We calculate the ionisation energy, electron affinity and band gap of 11 films with (010) faces with WC in GPAW, and the following table reports the results. All structures enter these calculations after a prior relaxation with PBE.

```
crystal          crystal structure    film  ionisation energy (eV)  electron affinity (eV)  band gap (eV)
TeO2(010)               P2_12_12_1  10.2 Å                    5.83                     3.0           2.86
HfTiO4(010)                 P2_1/c   9.5 Å                    7.62                     4.8           2.81
Ta2O5(010)                    Cmmm   6.6 Å                    5.68                     3.8           1.84
Ga5AsP4(010)                    Cm   3.9 Å                    5.57                     3.7           1.83
MgZn2CdTe4(010)                 Cm  11.2 Å                    5.38                     3.8           1.62
Ge2N2O(010)                 Cmc2_1   5.8 Å                    6.34                     4.7           1.59
GeO2(010)                     Pbcn   5.4 Å                    7.57                     6.1           1.45
Al3AsP2(010)                  Imm2  11.8 Å                    5.49                     4.5           1.01
Ga3InAs4(010)                   Cm  10.4 Å                    5.06                     4.2           0.91
BiSbTe2Se(010)                  Cm   8.5 Å                    4.85                     3.9           0.90
TaNO(010)                   P2_1/c   7.6 Å                    3.30                     2.5           0.76
```

A higher ionisation energy tends to go with a larger band gap in this table. Compare GeO2(010) with Ta2O5(010). The ionisation energy of GeO2(010) is higher (7.57 eV against 5.68 eV), while its band gap is smaller (1.45 eV against 1.84 eV). Another exception involves Ge2N2O(010) and Ga5AsP4(010). Although Ge2N2O(010) has the higher ionisation energy of the two, 6.34 eV compared with 5.57 eV, its band gap (1.59 eV) is smaller than that of Ga5AsP4(010) (1.83 eV). For HfTiO4(010) the ionisation energy is 7.62 eV, for GeO2(010) it is 7.57 eV, almost the same. The band gap, in contrast, differs clearly: 2.81 eV and 1.45 eV. For the ionisation energy, HfTiO4(010) marks the upper end of the table at 7.62 eV, and TaNO(010) marks the lower end at 3.30 eV.